The table below gives the formation energy, volume per atom, density and density of states near the Fermi level for 13 crystals of space group P-6m2. All values were obtained from rVV10 calculations carried out in the unnamed plane-wave code.

| crystal | formation energy (eV/atom) | volume per atom (Å³) | density (g/cm³) | DOS within 0.2 eV of the Fermi level (states/eV per atom) |
|---|---|---|---|---|
| TiSnS4 | −0.72 | 21.31 | 3.83 | 0.547 |
| PtMoTe4 | −0.08 | 27.01 | 8.21 | 0.489 |
| ZrSnTe2S2 | −0.46 | 27.05 | 5.41 | 0.359 |
| PtMoS4 | −0.39 | 19.34 | 6.00 | 0.510 |
| MgGeSe2 | −0.52 | 29.96 | 3.53 | 0.431 |
| TiWTe2S2 | −0.58 | 22.47 | 6.79 | 0.685 |
| HfWS4 | −1.11 | 20.43 | 6.64 | 0.231 |
| PtMoSe4 | −0.21 | 22.07 | 7.61 | 0.569 |
| TcBrN | 0.38 | 14.88 | 7.14 | 0.811 |
| WBrN | 0.21 | 15.45 | 9.95 | 0.821 |
| NbSbS4 | −0.54 | 21.82 | 4.35 | 0.725 |
| OsBrN | 0.86 | 15.36 | 10.24 | 0.858 |
| MoSnSe4 | −0.22 | 23.91 | 6.14 | 0.324 |

Among the crystals considered, OsBrN has the highest density (10.24 g/cm³), whereas MgGeSe2 has the lowest density (3.53 g/cm³). In general, the density increases with the formation energy, so that a higher formation energy mostly goes along with a higher density. This trend is not without exceptions. MgGeSe2 has a higher formation energy than HfWS4 (−0.52 eV/atom against −1.11 eV/atom), yet its density is lower (3.53 g/cm³ against 6.64 g/cm³). A further exception concerns ZrSnTe2S2 and TiWTe2S2: ZrSnTe2S2 has the higher formation energy (−0.46 eV/atom against −0.58 eV/atom), yet its density of 5.41 g/cm³ is lower than the 6.79 g/cm³ found for TiWTe2S2. The density grows steadily along PtMoS4 6.00 g/cm³, PtMoSe4 7.61 g/cm³, PtMoTe4 8.21 g/cm³, a series in which one element descends through its group while the rest of the composition is unchanged.